# Calculated values of volume per atom, density and formation energy: crystals that contain sulfur

Calculated volume per atom, density and formation energy are given below for 10 crystals that contain sulfur. All values were obtained with PET-MAD-S 1.6 using UPET.

| crystal | structure | volume per atom (Å³) | density (g/cm³) | formation energy (eV/atom) |
|---|---|---|---|---|
| Hg3TeS2 | P3m1 | 29.07 | 7.6 | -0.1844 |
| Cd3Se2S | P-3m1 | 21.98 | 6.6 | -0.6847 |
| Hf3SnTeSe2S5 | Cm | 24.93 | 6.1 | -1.3176 |
| CdSn4Te3S2 | I4mm | 29.07 | 5.9 | -0.3340 |
| Cd3Sn2PbS6 | Pm | 22.93 | 5.9 | -0.6137 |
| AlAuS2 | I-42d | 20.88 | 5.7 | -0.7259 |
| InHgAsS3 | Cc | 25.37 | 5.3 | -0.2202 |
| AgSbS2 | Pnma | 24.04 | 5.1 | -0.2682 |
| Be4PbSe4S | Imm2 | 19.86 | 4.9 | -0.7816 |
| InS | wurtzite | 26.61 | 4.6 | -0.4072 |

The volume per atom and the formation energy tend to go up and down together across the table. The tendency does not hold for Cd3Se2S and Hf3SnTeSe2S5. Although Cd3Se2S has a higher formation energy (-0.6847 eV/atom, against -1.3176 eV/atom for Hf3SnTeSe2S5), its volume per atom of 21.98 Å³ is smaller than the 24.93 Å³ of Hf3SnTeSe2S5. Splitting the table, the 3 crystals that contain tellurium give a mean volume per atom of 27.69 Å³, while the others give 23.10 Å³.

Not all of these crystals need be possible to make. Calculations like these do not decide that, and some exist only on paper.